Below are the formation energies of 11 crystals that contain rhenium, obtained from PBE+D3(BJ) calculations in VASP. The mean atomic mass is independent of the calculations, being determined by the formula.

\begin{tabular}{lrrr}
\hline
crystal & structure & formation energy (eV/atom) & mean atomic mass (u) \\
\hline
ReWMo2S8 & P-6m2 & -0.83 & 68 \\
ReWS4 & P-3m1 & -0.66 & 83 \\
ReSnTeO8 & P3m1 & -1.18 & 51 \\
TaReW2S8 & P-6m2 & -0.85 & 83 \\
ReMo3S8 & Imm2 & -0.85 & 61 \\
ReWTeSe3 & Imm2 & -0.19 & 122 \\
Re3MoTe3Se2S3 & Cm & -0.28 & 108 \\
ReMoP2Cl2 & P-6m2 & 0.18 & 69 \\
TaReSe2S2 & R3m & -0.64 & 98 \\
ReW3Se6S2 & Pm & -0.52 & 106 \\
ReSeS & R3m & -0.25 & 99 \\
\hline
\end{tabular}

At the top of the formation energy scale stands ReMoP2Cl2 with 0.18 eV/atom, at the bottom ReSnTeO8 with -1.18 eV/atom. Crystals with a higher mean atomic mass tend to have a higher formation energy as well. Compared with ReMoP2Cl2, ReW3Se6S2 has a higher mean atomic mass (106 u against 69 u) but a lower formation energy (-0.52 eV/atom against 0.18 eV/atom), contrary to the trend. The mean atomic mass is 68 u for ReWMo2S8 and 69 u for ReMoP2Cl2, nearly equal, whereas the formation energy is clearly different at -0.83 eV/atom and 0.18 eV/atom respectively.